In the table I have put together the formation energy, minimum optical phonon frequency and Debye temperature of 15 crystals of space group Imma. I calculated every value myself in MACE at the MACE-MPA-0 level.

| crystal | formation energy (eV/atom) | min. optical phonon at Γ (cm⁻¹) | elastic Debye temperature (K) |
|---|---|---|---|
| MgTiPtO4 | -2.095 | -173.97 | 300.87 |
| LiPTeO6 | -1.589 | 131.78 | 693.30 |
| Zr2SiN4 | -1.116 | 77.47 | 534.75 |
| HfSnS4 | -0.953 | 48.03 | 252.39 |
| ZrSnS4 | -0.915 | 50.44 | 277.51 |
| ScCoPd | -0.477 | -31.48 | 324.82 |
| AlCuPt | -0.432 | -93.14 | 303.43 |
| MoSnSe4 | -0.331 | -146.90 | 168.84 |
| HfVMn | -0.273 | 114.55 | 340.33 |
| TiVMn | -0.261 | 136.46 | 454.13 |
| NbVMn | -0.235 | 150.64 | 443.90 |
| ZrVMn | -0.207 | 137.10 | 349.40 |
| AlCuIr | -0.161 | -92.13 | 316.89 |
| FeNi2Pt | -0.140 | 74.86 | 414.09 |
| FePdB2 | -0.066 | 83.55 | 410.43 |

I found the highest Debye temperature for LiPTeO6, at 693.30 K, while the lowest belongs to MoSnSe4, at 168.84 K. In general I found that a higher minimum optical phonon frequency goes together with a higher Debye temperature, but not in every case. An example that breaks the pattern is ZrVMn compared with Zr2SiN4. Its minimum optical phonon frequency (137.10 cm⁻¹) is higher than that of Zr2SiN4 (77.47 cm⁻¹), and still its Debye temperature (349.40 K) is lower than the 534.75 K of Zr2SiN4. The 3 crystals that contain tin have a mean Debye temperature of 232.91 K, while the others have a mean of 407.19 K.

The negative entries among the phonon frequencies are imaginary frequencies. Their presence tells me that this form of the structure is not stable.